Here we collect calculated density of states near the Fermi level and maximum atomic spin moment for 7 crystals that contain lanthanum. The calculations used LDA (VWN) and were run in FLEUR. The crystal structures had been relaxed with PBEsol before these calculations. Keep in mind that the mean atomic mass is taken from the formula and is not an outcome of the calculations.

\begin{tabular}{lrrr}
\hline
crystal & mean atomic mass (u) & DOS within 0.2 eV of the Fermi level (states/eV per atom) & max. spin moment of an atom (μB) \\
\hline
LaMnAu2 (P4/mmm) & 146.95 & 0.678 & 3.8 \\
LaMnAg2 (P4/mmm) & 102.40 & 0.766 & 3.8 \\
LaMnCu2 (P4/mmm) & 80.23 & 0.742 & 3.5 \\
LaMnZn2 (P4/mmm) & 81.15 & 0.813 & 3.2 \\
LaFeO3 (cubic perovskite) & 48.55 & 0.496 & 2.3 \\
LaCo5 (P6/mmm) & 72.26 & 1.672 & 1.4 \\
La2AlRuO6 (R-3) & 50.19 & 0.479 & 0.6 \\
\hline
\end{tabular}

The maximum atomic spin moment and the mean atomic mass tend to go together in this table: a larger maximum atomic spin moment usually comes with a higher mean atomic mass. Compare LaMnCu2 with LaMnZn2. Although LaMnCu2 has the larger maximum atomic spin moment (3.5 μB versus 3.2 μB), its mean atomic mass of 80.23 u is lower than the 81.15 u of LaMnZn2. The mean maximum atomic spin moment is 3.6 μB for the 4 crystals that contain manganese and 1.4 μB for all others.